**Crystals of space group Pm: calculated band gaps**

We calculated the band gaps of 14 crystals of space group Pm at the LDA level with PySCF. The values are listed in the table below. The crystal structures had previously been relaxed with rev-vdW-DF2. The mean atomic mass requires no calculation, being determined by the composition of each crystal.

| crystal | mean atomic mass (u) | band gap (eV) |
|---|---|---|
| Mo4Se7S | 80.72 | 0.782 |
| W2Mo2Te7Se | 127.65 | 0.723 |
| Ge7SnSe5S3 | 69.88 | 0.707 |
| W4Te7S | 138.38 | 0.601 |
| Sn4Se3S | 92.98 | 0.541 |
| Ge2Sn2TeSe3 | 93.40 | 0.525 |
| WTeS | 114.50 | 0.520 |
| Mo4Te7S | 109.09 | 0.509 |
| Ge3SnTe2S2 | 81.99 | 0.461 |
| GeSnTeSe | 99.48 | 0.283 |
| Ge3SnTe2Se2 | 93.72 | 0.260 |
| Bi2Sb6SeS11 | 79.01 | 0.222 |
| BiSb3Se5S | 100.12 | 0.204 |
| SnPb3Te2Se2 | 144.18 | 0.194 |

We find no consistent trend linking the mean atomic mass to the band gap among the entries listed. Of the crystals listed, 3 contain molybdenum. Their band gap averages 0.671 eV, whereas the remaining crystals average 0.411 eV.